### The maximum atomic spin moments of crystals of space group P2_1/c from calculation

This table holds calculated maximum atomic spin moments for 6 crystals of space group P2_1/c. The calculations used PBEsol and were run in SIESTA 5.4.2. The mean atomic mass is fixed by the formula of each crystal, so it is not an output of the calculations.

| crystal | max. spin moment of an atom (μB) | mean atomic mass (u) |
|---|---|---|
| HfVSe4 | 1.5 | 91 |
| NbVSe4 | 1.5 | 77 |
| TaRuO4 | 0.2 | 58 |
| TiRuO4 | 0.3 | 35 |
| FeNiB2 | 0.3 | 34 |
| VOF | 1.9 | 29 |

There is no clear trend linking the maximum atomic spin moment to the mean atomic mass in these results. For the crystals that contain vanadium, 3 in all, the mean maximum atomic spin moment comes to 1.6 μB, against 0.3 μB for the remaining ones.